On the mean nearest-neighbour distance and layer spacing of sheets that contain tin

This table holds calculated mean nearest-neighbour distance and layer spacing for 6 sheets that contain tin, obtained with PET-OMAD-S+D3(BJ) in UPET.

```
crystal,form,mean nearest-neighbour distance (Å),layer spacing (Å)
TiSnF8,2 layers,1.872,3.98
ZnSnSe2,"parallel, Se over Se",2.529,8.26
SnS2,"parallel, S over Sn",2.558,5.63
HfSnSe2S2,2 layers,2.577,5.79
SnSeS,"turned 180°, S over Se",2.613,6.51
GeSnBi4Se8,2 layers,2.800,13.03
```

Crystals with a larger layer spacing mostly had a larger mean nearest-neighbour distance as well. A counterexample was ZnSnSe2 compared with HfSnSe2S2. Its layer spacing of 8.26 Å exceeded the 5.79 Å of HfSnSe2S2, but its mean nearest-neighbour distance of 2.529 Å was smaller than the 2.577 Å of HfSnSe2S2. GeSnBi4Se8 had the largest mean nearest-neighbour distance, 2.800 Å, and TiSnF8 the smallest, 1.872 Å.